**Computed minimum optical phonon frequency and shear modulus of crystals of space group R3m that contain sulfur**

We calculated minimum optical phonon frequency and shear modulus for 15 crystals of space group R3m that contain sulfur. The runs used PBEsol in Quantum ESPRESSO 7.5. Results are in the table. The calculations do not give the mean atomic mass. The formula fixes it.

| crystal | min. optical phonon at Γ (cm⁻¹) | mean atomic mass (u) | shear modulus (GPa) |
|---|---|---|---|
| ZnAlPS | 84.95 | 39 | 40.6 |
| GeS | 93.53 | 52 | 38.7 |
| Zn3BeSeS3 | 49.98 | 48 | 35.8 |
| GeSnSeS | 62.18 | 76 | 30.4 |
| ScInS2 | 47.79 | 56 | 29.7 |
| BeHgS2 | 54.30 | 68 | 28.7 |
| CdZnS2 | 52.19 | 60 | 23.5 |
| YInS2 | 45.44 | 67 | 22.4 |
| Zn2CdHgS4 | 25.89 | 72 | 22.3 |
| InCdAsS | 40.51 | 84 | 22.1 |
| ZnCdSeS | 44.63 | 72 | 21.9 |
| MgCdS2 | 58.74 | 50 | 17.6 |
| CdHgS2 | 30.39 | 94 | 16.4 |
| MgHgS2 | 42.97 | 72 | 16.3 |
| Cd4Te2SeS | 22.93 | 102 | 14.4 |

Sorting by shear modulus roughly sorts by minimum optical phonon frequency too. A higher shear modulus mostly means a higher minimum optical phonon frequency. ScInS2 and MgCdS2 go against this. ScInS2 has the higher shear modulus (29.7 GPa against 17.6 GPa), yet its minimum optical phonon frequency is lower: 47.79 cm⁻¹ against 58.74 cm⁻¹. The 7 crystals that contain cadmium have a mean shear modulus of 19.7 GPa. The others average 30.3 GPa.